Calculated values of elastic constant C12, Young's modulus and band gap are reported here for 8 crystals of four elements. All calculations used PBEsol as implemented in VASP 6.6.1.

\begin{tabular}{lrrrr}
\hline
crystal & structure & C12 (GPa) & Young's modulus (GPa) & band gap (eV) \\
\hline
HfTaNbC3 & I4mm & 225.8 & 526.14 & 0.00 \\
ZrNb2MoN4 & P-3m1 & 204.2 & 481.76 & 0.00 \\
SrGe2PbO6 & Fm-3m & 122.1 & 290.63 & 0.00 \\
SrMnSO6 & P312 & 121.1 & 162.59 & 0.83 \\
YTi2S4I & P4/mmm & 63.7 & 79.59 & 0.00 \\
Li2CdSiS4 & I-42m & 46.3 & 49.12 & 2.58 \\
LiIn3Sb2Te2 & P-4m2 & 16.0 & 37.91 & 0.18 \\
MgHgTeSe & P3m1 & 36.4 & 33.01 & 0.00 \\
\hline
\end{tabular}

HfTaNbC3 has the highest Young's modulus, at 526.14 GPa. MgHgTeSe has the lowest, at 33.01 GPa. Where the Young's modulus is higher, the elastic constant C12 is usually higher too. LiIn3Sb2Te2 and MgHgTeSe do not follow this tendency. LiIn3Sb2Te2 has the higher Young's modulus (37.91 GPa against 33.01 GPa), but its elastic constant C12 is lower (16.0 GPa against 36.4 GPa). Of the crystals listed, 3 contain sulfur. Their mean Young's modulus is 97.10 GPa, against 273.89 GPa for the others.

Whether each of these crystals can actually be made is not established by calculations of this kind, and some are known only on paper.